### Calculated density and mean nearest-neighbour distance of crystals of two elements

For 15 crystals of two elements I computed density and mean nearest-neighbour distance at the PET-MAD-S 1.6 level in UPET. The table gives the values. I did not calculate the mean atomic mass. It is taken from the formula of each crystal.

\begin{tabular}{lrrrr}
\hline
crystal & structure & density (g/cm³) & mean atomic mass (u) & mean nearest-neighbour distance (Å) \\
\hline
Si3Ge2 & Cm & 3.607 & 45.9 & 2.37 \\
GeO2 & P3\_221 & 4.230 & 34.9 & 1.74 \\
CaGa2 & P6\_3/mmc & 4.687 & 59.8 & 2.76 \\
TiAg & C2/m & 7.597 & 77.9 & 2.80 \\
SrAg5 & P6/mmm & 8.035 & 104.5 & 2.91 \\
ZnCd & Fd-3m & 8.121 & 88.9 & 2.87 \\
Ru2Ge3 & P-4c2 & 9.106 & 84.0 & 2.42 \\
BaPb3 & R-3m & 9.181 & 189.7 & 3.38 \\
LuBi & rock salt & 10.799 & 192.0 & 3.09 \\
PbBi & CsCl type & 10.944 & 208.1 & 3.45 \\
HfMn2 & P6\_3/mmc & 11.604 & 96.1 & 2.53 \\
ZrHg3 & Cu3Au type & 13.332 & 173.2 & 3.13 \\
CdAu & Pmma & 13.647 & 154.7 & 2.90 \\
Nb2W3 & C2/m & 14.625 & 147.5 & 2.77 \\
Ta2N & CdI2 type & 15.562 & 125.3 & 2.18 \\
\hline
\end{tabular}

As a rule, the mean atomic mass is higher where the mean nearest-neighbour distance is larger, though not in every case. This does not hold for TiAg and Ta2N. Although TiAg has the larger mean nearest-neighbour distance (2.80 Å against 2.18 Å), its mean atomic mass of 77.9 u is lower than that of Ta2N, 125.3 u.